**Band gap and effective electron mass of crystals that contain tin**

We calculated band gap and effective electron mass for 11 crystals that contain tin. The method was optB88-vdW, and the program was SIESTA 5.4.2. Structure relaxation was done separately, with PBE.

```
crystal,band gap (eV),electron mass (mₑ)
SiSn3O8 (P2/m),0.904,0.199
Zn2SiSnO6 (R3),2.178,0.243
SiGeSn2O8 (P2/m),0.930,0.206
SiGe2SnO8 (Pm),1.188,0.229
Ba3Ti2SnO9 (P4/mmm),1.752,0.655
Si3Ge2SnN8 (Pm),2.399,0.355
SnPbO3 (cubic perovskite),0.619,0.201
Si2SnC3 (P3m1),0.863,0.318
Si2GeSnO8 (Cmmm),2.025,0.284
SrSn2PbO6 (I4mm),0.598,0.190
Si2GeSn3N8 (Pm),1.095,0.233
```

Of all entries, Ba3Ti2SnO9 has the largest effective electron mass (0.655 mₑ). SrSn2PbO6 has the smallest (0.190 mₑ). On the whole, the band gap follows the effective electron mass upward. The tendency does not hold for Si2SnC3 and SiGe2SnO8. Si2SnC3 has a larger effective electron mass (0.318 mₑ vs. 0.229 mₑ). Its band gap is nonetheless smaller (0.863 eV vs. 1.188 eV).